Each row is one of 15 crystals of space group Amm2 that contain nitrogen. The columns hold density and volume per atom. The values come from PBE calculations run in VASP.

```
crystal,density (g/cm³),volume per atom (Å³)
Ba4Bi2PN,5.83,36.1
Sr4Bi2PN,5.38,31.4
Ca4Bi2PN,4.81,26.9
AlIn3P3N,4.48,22.2
Al4P3N,2.50,17.9
Zr3HfC3N,8.20,12.7
Zr3Hf2TiC2N4,8.80,11.9
ZrHfTiCN2,8.61,11.5
Zr3HfTi2N6,7.70,11.4
Nb3Mo2C2N3,8.28,10.8
TaNbN2,11.67,10.7
Sc2Al3InN6,4.91,10.4
W2MoN3,13.55,10.3
Ti3VW2N6,9.28,9.6
TaCr2CN2,9.78,9.2
```

The density ranges from 2.50 g/cm³ for Al4P3N to 13.55 g/cm³ for W2MoN3. A higher density tends to go with a smaller volume per atom.

Compare Zr3Hf2TiC2N4 with Sc2Al3InN6. The density of Zr3Hf2TiC2N4, 8.80 g/cm³, is higher than the 4.91 g/cm³ of Sc2Al3InN6. The volume per atom of Zr3Hf2TiC2N4, 11.9 Å³, is larger than the 10.4 Å³ of Sc2Al3InN6. This goes against the tendency. Compared with Sc2Al3InN6, the crystal Zr3Hf2TiC2N4 has more volume per atom and a higher density. Heavier atoms explain this. The mean atomic masses are 63 u for Zr3Hf2TiC2N4 and 31 u for Sc2Al3InN6. A further case runs against the tendency. For Ba4Bi2PN, the density is 5.83 g/cm³, and for Al4P3N it is 2.50 g/cm³. The volume per atom of Ba4Bi2PN is larger, at 36.1 Å³ compared to 17.9 Å³ for Al4P3N. The mean atomic mass is 127 u for Ba4Bi2PN and 27 u for Al4P3N. This difference outweighs the larger volume per atom of Ba4Bi2PN. That is why Ba4Bi2PN is denser than Al4P3N. The 3 crystals that contain aluminium have a mean density of 3.96 g/cm³. The others have a mean of 8.49 g/cm³. The data do not establish that all of these crystals can be made. A number of them have only been calculated.